This table lists change in volume per atom and maximum gap near the Fermi level for 8 point defects in crystals that contain sulfur. All values were calculated with GFN1-xTB in tblite 0.8.0.

```
crystal    crystal structure                                                               defect  change in volume (%)  max. gap near the Fermi level (eV)
MoSeS                 P6_3mc                                           Sb-doped, cell of 24 atoms                 -1.92                                0.74
W4SeS7                    Cm                                                              7.14% P                 -1.73                                0.88
W3MoS8                  Pmm2                                           As-doped, cell of 24 atoms                 -2.11                                0.97
W2Mo2SeS7                 Cm                                            V-doped, cell of 24 atoms                 -1.16                                0.59
WSeS                   P-6m2                                           Sb-doped, cell of 24 atoms                 -1.14                                0.54
MoS2                P6_3/mmc  W-doped, +1.5% biaxial strain in the (0001) plane, cell of 24 atoms                 -0.18                                1.46
WS2                 P6_3/mmc                                            V-doped, cell of 24 atoms                 -1.72                                0.69
WMoS4                  P-6m2                                            N-doped, cell of 24 atoms                 -1.25                                0.22
```

The change in volume per atom ranges from -2.11 % for As-doped W3MoS8 to -0.18 % for W-doped MoS2. The change in volume per atom does not follow the maximum gap near the Fermi level in any clear way here.